Below are the ionisation energy, minimum direct gap and electron affinity of 15 films that contain selenium, each calculated with PBE using CP2K. I used structures that had already been relaxed with PBEsol.

| crystal | crystal structure | film | ionisation energy (eV) | minimum direct gap (eV) | electron affinity (eV) |
|---|---|---|---|---|---|
| PdSeS(100) | Pca2_1 | 5.8 Å | 5.357 | 0.800 | 4.66 |
| GeSe2(110) | I-42d | 12.2 Å | 5.879 | 1.441 | 4.47 |
| OsSe2(001) | Pa-3 | 8.9 Å | 4.716 | 0.268 | 4.45 |
| Ge2TeSe(11-20) | R3m | 10.1 Å | 4.873 | 0.687 | 4.30 |
| Ge4Sn2Te3Se3(010) | Cm | 12.5 Å | 4.492 | 0.591 | 4.04 |
| GaCuTeSe(010) | Cc | 12.3 Å | 4.837 | 0.883 | 3.95 |
| CdPbSe2(100) | Pmn2_1 | 8.1 Å | 5.178 | 1.331 | 3.95 |
| Pb5TeSe4(100) | C2/m | 12.6 Å | 4.511 | 0.691 | 3.83 |
| MgSe(11-20) | wurtzite | 8.4 Å | 6.586 | 2.827 | 3.76 |
| Zn4CdSe5(11-20) | R3m | 8.1 Å | 5.610 | 1.869 | 3.74 |
| Zn2SeS(11-20) | R3m | 7.8 Å | 5.856 | 2.241 | 3.62 |
| ZnSe(11-20) | wurtzite | 6.0 Å | 5.897 | 2.362 | 3.54 |
| Sn4PbSe5(100) | I4/mmm | 4.2 Å | 4.684 | 1.380 | 3.52 |
| Pb5Se2S3(11-20) | R-3m | 8.5 Å | 4.625 | 1.240 | 3.45 |
| Zn3SeS2(11-20) | P3m1 | 3.9 Å | 5.955 | 2.749 | 3.21 |

MgSe(11-20) has the largest minimum direct gap here (2.827 eV), while OsSe2(001) has the smallest (0.268 eV). The minimum direct gap and the ionisation energy tend to rise together in this table. I note an exception in Sn4PbSe5(100) and PdSeS(100). The minimum direct gap is 1.380 eV for Sn4PbSe5(100) and 0.800 eV for PdSeS(100), and the ionisation energy is 4.684 eV and 5.357 eV, so the ionisation energy of Sn4PbSe5(100) is lower. The crystals that contain zinc, 4 in number, average 2.305 eV in minimum direct gap, while the rest average 1.104 eV.